**Table of density and volume per atom for crystals that contain hafnium**

For this report I calculated the density and volume per atom of 8 crystals that contain hafnium with PET-MAD-S 1.6, using UPET, and the results are collected in the table. I added the mean atomic mass for comparison. It is taken from the formula and is not an output of the calculations.

| crystal | structure | density (g/cm³) | volume per atom (Å³) | mean atomic mass (u) |
|---|---|---|---|---|
| ZrHfSiO6 | P2 | 3.521 | 20.634 | 43.75 |
| HfMoO5 | C2 | 6.822 | 12.325 | 50.63 |
| Zr3Hf3N4O6 | Cm | 7.057 | 14.135 | 60.07 |
| HfTi4N5 | Immm | 7.294 | 10.017 | 44.00 |
| HfGe5N8 | R-3m | 7.394 | 10.486 | 46.69 |
| HfWSi4 | C2/m | 8.923 | 14.723 | 79.11 |
| HfPdSn | half-Heusler | 10.634 | 21.009 | 134.54 |
| ZrHf2CN2 | I4/mmm | 11.139 | 12.131 | 81.37 |

As far as I can see, the mean atomic mass tends to be higher where the density is higher, with some exceptions. I noticed at least one case that does not fit. With 7.294 g/cm³, the density of HfTi4N5 is higher than the 6.822 g/cm³ of HfMoO5, but the mean atomic mass of HfTi4N5 is lower, at 44.00 u against 50.63 u. At first it seemed odd to me that HfMoO5 is less dense than HfTi4N5 while having heavier atoms. The explanation is that the volume per atom is 12.325 Å³ in HfMoO5 against 10.017 Å³ in HfTi4N5, and density is mean atomic mass divided by volume per atom. The density ranges from 3.521 g/cm³ for ZrHfSiO6 to 11.139 g/cm³ for ZrHf2CN2. If I only take the 3 crystals that contain oxygen, the mean density is 5.800 g/cm³. The other crystals give a mean of 9.077 g/cm³.

These results do not show that each crystal can be made. Some of them exist only on paper.